The table below lists the formation energy and Fermi velocity of 6 crystals that contain aluminium. I calculated all values with LDA in CP2K 2026.2.

```
crystal	structure	formation energy (eV/atom)	mean Fermi velocity (×10⁵ m/s)
Al2Cu	P4/mmm	-0.0624	11.2
GaAlSb2	R-3m	0.0160	9.2
AlCuSe2	Amm2	-0.3668	8.6
ZrAl	Cmcm	-0.4945	3.9
Al2CuAg	P4mm	-0.0492	8.8
Ca2AlSb	Amm2	-0.6659	3.3
```

I see a general tendency for the formation energy to be higher when the Fermi velocity is higher. It is a tendency, not a law. Al2Cu and GaAlSb2 break the pattern. With 11.2 ×10⁵ m/s, Al2Cu has the higher Fermi velocity (against 9.2 ×10⁵ m/s for GaAlSb2), while its formation energy of -0.0624 eV/atom is lower than the 0.0160 eV/atom of GaAlSb2. If I sort the table by formation energy, GaAlSb2 comes out on top at 0.0160 eV/atom and Ca2AlSb at the bottom at -0.6659 eV/atom.